Maximum atomic spin moment and formation energy of crystals of space group P-3m1

This table holds calculated values for 8 crystals of space group P-3m1. It gives their maximum atomic spin moment and formation energy. PBE in Quantum ESPRESSO was used. Mean atomic mass is fixed by the formula. It is not an output of the calculations.

```
crystal      mean atomic mass (u)  max. spin moment of an atom (μB)  formation energy (eV/atom)
Co2Ru3                         84                             1.036                        0.58
Hg3Ru9B2C                     103                             0.420                        0.35
Co3B                           47                             1.763                        0.07
MgMnTe2                        84                             4.380                       -0.48
Al6Co3AgPt2                    70                             1.000                       -0.54
MnNi2O3                        37                             3.761                       -0.74
Rb2LiFeF6                      35                             3.902                       -2.63
Na2VF6                         23                             0.791                       -2.87
```

- The largest value of the formation energy is 0.58 eV/atom, for Co2Ru3. The smallest is -2.87 eV/atom, for Na2VF6.
- The mean atomic mass and the formation energy tend to rise together. A higher mean atomic mass mostly goes with a higher formation energy.
- One exception is Hg3Ru9B2C. It has a higher mean atomic mass than Co2Ru3 (103 u against 84 u), but a lower formation energy (0.35 eV/atom against 0.58 eV/atom).
- Among the crystals, 3 contain cobalt. On average, their formation energy is 0.04 eV/atom. The remaining crystals average -1.27 eV/atom.